Electron affinity, ionisation energy and band gap in films that contain silicon

We calculated the electron affinity, ionisation energy and band gap of 6 films that contain silicon. The method was PBE+D3(BJ). The program was VASP. The results are collected in the table below. All structures had been relaxed in advance. That relaxation used LDA, a different method.

\begin{tabular}{lrrrrr}
\hline
crystal & crystal structure & film & electron affinity (eV) & ionisation energy (eV) & band gap (eV) \\
\hline
MgSiO3(11-20) & R-3 & 9.4 Å & 2.864 & 6.670 & 3.81 \\
SiC(110) & zinc blende & 9.2 Å, H-capped & 3.098 & 5.106 & 2.01 \\
SiGe3(10-10) & P6\_3mc & 6.8 Å, H-capped & 3.465 & 4.535 & 1.07 \\
SiGeSn2(11-20) & R3m & 8.4 Å, H-capped & 3.677 & 4.479 & 0.80 \\
SiGe2C(11-20) & R3m & 3.5 Å & 4.131 & 4.843 & 0.71 \\
Si2GeN4(010) & P2\_1/m & 5.9 Å & 4.412 & 6.112 & 1.70 \\
\hline
\end{tabular}

- Now compare the ionisation energy with the band gap. Crystals with a higher ionisation energy mostly have a larger band gap as well. This is a tendency, not a strict rule.
- Be careful with this trend. For SiGe2C(11-20), the ionisation energy is 4.843 eV and the band gap is 0.71 eV. For SiGe3(10-10), the ionisation energy is 4.535 eV and the band gap is 1.07 eV. Here the higher ionisation energy comes with a band gap that is smaller.
- The band gap is largest for MgSiO3(11-20). Its value is 3.81 eV. The band gap is smallest for SiGe2C(11-20). Its value is 0.71 eV.